# Results for crystals that contain arsenic: volume per atom and bulk modulus

Below are calculated volume per atom and bulk modulus for 11 crystals that contain arsenic. The values come from LDA calculations run in Quantum ESPRESSO 7.5.

| crystal | structure | volume per atom (Å³) | bulk modulus (GPa) |
|---|---|---|---|
| Al4Sb3As | P3m1 | 26.9 | 59.9 |
| Al4Sb3As | P-43m | 26.8 | 60.4 |
| InAs | wurtzite | 27.4 | 61.1 |
| In3As2P | Imm2 | 26.5 | 63.9 |
| AlInAs2 | P-4m2 | 24.7 | 68.1 |
| Al4SbAs3 | P-43m | 23.8 | 69.7 |
| La4SbAs3 | Pm-3m | 29.2 | 71.0 |
| AlAs | wurtzite | 22.4 | 75.8 |
| Al3AsP2 | I-4m2 | 20.8 | 85.1 |
| LaSc3As4 | Pm-3m | 21.7 | 86.7 |
| TiAs | rock salt | 16.4 | 136.7 |

Where the bulk modulus is higher, the volume per atom is usually smaller. The trend does not hold for La4SbAs3 compared with Al4Sb3As (P-43m). With a bulk modulus of 71.0 GPa against 60.4 GPa, La4SbAs3 still has the larger volume per atom, 29.2 Å³ against 26.8 Å³. The largest volume per atom belongs to La4SbAs3 and the smallest volume per atom to TiAs.